The table lists density and formation energy for 11 crystals of two elements. All values were calculated with SCAN in GPAW.

| crystal | structure | density (g/cm³) | formation energy (eV/atom) |
|---|---|---|---|
| CaGa2 | cubic Laves | 4.88 | −0.507 |
| WMo | CsCl type | 14.93 | −0.009 |
| BP | zinc blende | 2.99 | −0.500 |
| Li3Sb | P6_3/mmc | 3.01 | −0.690 |
| AlRu | CsCl type | 8.10 | −0.837 |
| LuGa3 | Cu3Au type | 8.98 | −0.564 |
| PtBi | CsCl type | 16.08 | 0.079 |
| LiCl | NiAs type | 1.99 | −1.984 |
| Al2Ru | antifluorite | 5.29 | −0.468 |
| LiIr | WC type | 12.81 | −0.305 |
| FePt | CsCl type | 15.00 | −0.291 |

Formation energy and density go together, as a rule. A higher formation energy mostly comes with a higher density. BP breaks the tendency. With −0.500 eV/atom, its formation energy is higher than the −0.837 eV/atom of AlRu. Its density of 2.99 g/cm³ is lower than the 8.10 g/cm³ of AlRu. At the top for density stands PtBi, with 16.08 g/cm³. At the bottom stands LiCl, with 1.99 g/cm³.